Below are change in volume per atom, substitution energy and distance to the site's neighbours of 13 point defects in crystals that contain manganese. None of the values is measured. They were computed in Quantum ESPRESSO 7.5 with PBE.

| crystal | crystal structure | defect | change in volume (%) | substitution energy (eV) | mean distance to neighbours (Å) |
|---|---|---|---|---|---|
| Li2NbMn3O8 | C2/m | Ge-doped, cell of 28 atoms | 0.60 | 1.025 | 1.968 |
| NbMnO4 | Cmmm | Hf-doped, cell of 24 atoms | 1.24 | −5.230 | 2.073 |
| MnSe | NiAs type | Ag-doped, cell of 36 atoms | 0.71 | 0.994 | 2.779 |
| MgMn2Te3 | P-3m1 | Bi-doped, cell of 36 atoms | 2.32 | 0.901 | 3.194 |
| MnPtSb | half-Heusler | Pb-doped, cell of 24 atoms | 0.57 | 0.843 | 2.772 |
| Mn3Cd2O8 | P6_3mc | F-doped, cell of 26 atoms | 1.37 | −0.564 | 2.139 |
| MnZn | CsCl type | Cu-doped, cell of 32 atoms | −0.53 | 0.075 | 2.591 |
| Mn3O4 | I4_1/amd | Cd-doped, cell of 28 atoms | 2.01 | 0.699 | 2.176 |
| CaMnBiAs | I4/mmm | Ni-doped, +3% biaxial strain in the (001) plane, cell of 40 atoms | −0.62 | 0.181 | 2.518 |
| Mn4Al11 | P-1 | Mo-doped, cell of 30 atoms | 2.21 | 0.231 | 2.677 |
| MnPbO4 | Cmmm | Cr-doped, −1.2% biaxial strain in the (001) plane, cell of 24 atoms | 0.26 | −0.578 | 1.936 |
| ZrMnO3 | R3c | Fe-doped, cell of 40 atoms | −0.43 | 1.181 | 2.171 |
| CaMn2Sb2 | P-3m1 | Bi-doped, cell of 30 atoms | 0.49 | 0.570 | 2.799 |

The largest change in volume per atom belongs to Bi-doped MgMn2Te3, at 2.32 %. The smallest belongs to Ni-doped CaMnBiAs, at −0.62 %. Knowing the distance to the site's neighbours of a crystal here says little about its change in volume per atom.